Point defects in crystals that contain manganese: maximum atomic spin moment and density of states near the Fermi level

Using LDA in CP2K, we calculated the maximum atomic spin moment and density of states near the Fermi level of 9 point defects in crystals that contain manganese, and the results are listed below. The structures used here had been relaxed beforehand with a different method, PBEsol.

```
crystal     crystal structure                             defect  max. spin moment of an atom (μB)  DOS within 0.4 eV of the Fermi level (states/eV per atom)
MnAlGe                 P4/nmm       Ge vacancy, cell of 23 atoms                               2.2                                                       0.51
MnNiSb           half-Heusler         Pb-doped, cell of 24 atoms                               3.9                                                       0.31
MnCuSb                  I-4m2         Cd-doped, cell of 24 atoms                               4.2                                                       0.37
Na2Mn2SbAs               P4mm         Sn-doped, cell of 24 atoms                               2.6                                                       0.68
Mn3Ge              Cu3Au type                             25% Si                               1.8                                                       1.10
Na2Mn2AsP                P4mm         Sb-doped, cell of 24 atoms                               2.1                                                       0.60
MnO2                 P4_2/mnm   F interstitial, cell of 25 atoms                               2.7                                                       0.33
Mn3AlN                  Pm-3m                              25% C                               1.2                                                       0.78
MnTe                NiAs type  Te interstitial, cell of 37 atoms                               4.2                                                       0.48
```

- The highest density of states near the Fermi level in the table belongs to Mn3Ge with 25% Si (1.10 states/eV per atom). The lowest density of states near the Fermi level belongs to Pb-doped MnNiSb (0.31 states/eV per atom).
- On the whole, maximum atomic spin moment and density of states near the Fermi level pull in opposite directions here: where the maximum atomic spin moment is larger, the density of states near the Fermi level is usually lower.
- Exceptions exist. Take the Te interstitial in MnTe: its maximum atomic spin moment, 4.2 μB, is larger than that of the F interstitial in MnO2, 2.7 μB. Yet its density of states near the Fermi level, 0.48 states/eV per atom, is higher than that of the F interstitial in MnO2, 0.33 states/eV per atom.